For each of 14 point defects in crystals that contain tin, the table gives distance to the site's neighbours and change in volume per atom. These are PBE+D3(BJ) results obtained with GPAW 26.7.0.

| crystal | crystal structure | defect | mean distance to neighbours (Å) | change in volume (%) |
|---|---|---|---|---|
| PtSnSe3S | P3m1 | Sb-doped, cell of 24 atoms | 2.86 | 0.5 |
| PtSn3S8 | C2/m | Cl-doped, cell of 24 atoms | 2.76 | 2.1 |
| TiSn2Se4S2 | P3m1 | 25% Nb | 2.52 | -3.1 |
| TiSnTeS3 | P3m1 | As-doped, cell of 24 atoms | 2.62 | -1.4 |
| SnO | Pmn2_1 | 25% F, −0.5% biaxial strain in the (010) plane | 2.41 | -1.2 |
| MoSnS4 | P-6m2 | Bi-doped, cell of 24 atoms | 2.66 | 1.3 |
| TiSnSeS3 | P3m1 | V-doped, cell of 24 atoms | 2.40 | -3.0 |
| ZrSnSe3S | P3m1 | Br-doped, −1% biaxial strain in the (0001) plane, cell of 24 atoms | 2.80 | 0.4 |
| PtSnS4 | P2/m | In-doped, cell of 24 atoms | 2.61 | -2.9 |
| TiSnSe4 | P2/m | As-doped, cell of 24 atoms | 2.63 | 2.9 |
| ZrSn3Se8 | P-3m1 | 6.25% I | 3.04 | 3.9 |
| Sn4Se5S3 | Cm | Br-doped, cell of 24 atoms | 2.89 | 2.5 |
| Cd6SnSb | P4/mmm | 16.7% Pb | 3.25 | 4.3 |
| Sn4Se3S5 | P3m1 | 11.1% Br | 2.89 | 0.5 |

Distance to the site's neighbours ranges from 2.40 Å for V-doped TiSnSeS3 to 3.25 Å for Cd6SnSb with 16.7% Pb. As a tendency, distance to the site's neighbours is larger in crystals whose change in volume per atom is larger. As-doped TiSnSe4 and Sn4Se3S5 with 11.1% Br depart from this. The change in volume per atom of As-doped TiSnSe4 is larger (2.9 % against 0.5 %), but its distance to the site's neighbours is smaller (2.63 Å against 2.89 Å). Crystals that contain titanium (4 of them) average 2.54 Å in distance to the site's neighbours. The remaining crystals average 2.82 Å.